Below are the change in volume per atom and distance to the site's neighbours of 8 point defects in crystals that contain tin. All values were calculated with MS2 using GPAW 26.7.0.

\begin{tabular}{lrrrr}
\hline
crystal & crystal structure & defect & change in volume (\%) & mean distance to neighbours (Å) \\
\hline
Si2GeSn & Pmm2 & 25\% B, +1.5\% biaxial strain in the (001) plane & -5.506 & 2.16 \\
NbSnS2 & P6\_3/mmc & 25\% O & -8.815 & 2.21 \\
SnS2 & Fd-3m & 25\% Cu & -5.746 & 2.40 \\
Si3Sn & P2/m & 16.7\% P & -1.742 & 2.47 \\
GeSn & zinc blende & 25\% In & -0.288 & 2.62 \\
Si3Ge4Sn & Amm2 & 25\% Sb, +2.4\% biaxial strain in the (001) plane & 3.274 & 2.67 \\
SnPb3S4 & P4/mmm & 25\% Bi & 6.180 & 3.05 \\
YSn3 & Cu3Au type & 25\% Hf & -1.894 & 3.21 \\
\hline
\end{tabular}

Of all entries, SnPb3S4 with 25% Bi has the largest change in volume per atom, at 6.180 %, and NbSnS2 with 25% O the smallest, at -8.815 %. Crystals with a larger distance to the site's neighbours mostly have a larger change in volume per atom as well. YSn3 with 25% Hf and GeSn with 25% In go against this tendency. The distance to the site's neighbours of YSn3 with 25% Hf is larger (3.21 Å against 2.62 Å), but its change in volume per atom is smaller (-1.894 % against -0.288 %).